Band gap and lattice parameter a in a set of crystals of space group F-43m that contain oxygen

Here are 13 crystals of space group F-43m that contain oxygen. The columns show band gap and lattice parameter a. These are calculated values. The method is PBE, and the program is GPAW.

\begin{tabular}{lrr}
\hline
crystal & band gap (eV) & a (Å) \\
\hline
BaSrZrHfO6 & 3.4 & 8.3812 \\
SrTaSbO6 & 2.8 & 7.9341 \\
KSrLaWO6 & 2.5 & 8.6053 \\
RbSrLaWO6 & 2.5 & 8.6368 \\
NaSrLaWO6 & 2.5 & 8.5701 \\
BaSrZrTiO6 & 2.4 & 8.1767 \\
RbIO4 & 2.2 & 8.5480 \\
MgAl4SnO8 & 1.6 & 8.4686 \\
BaMgHfTiO6 & 1.4 & 8.0962 \\
BaNaTiBiO6 & 0.7 & 8.1824 \\
TaGePbBiO6 & 0.0 & 8.5453 \\
TaRuGePbO6 & 0.0 & 7.9850 \\
HfMnFe4O8 & 0.0 & 8.6802 \\
\hline
\end{tabular}

In this set, the lattice parameter a does not follow the band gap in any clear way. Measured band gaps are usually larger than those from PBE.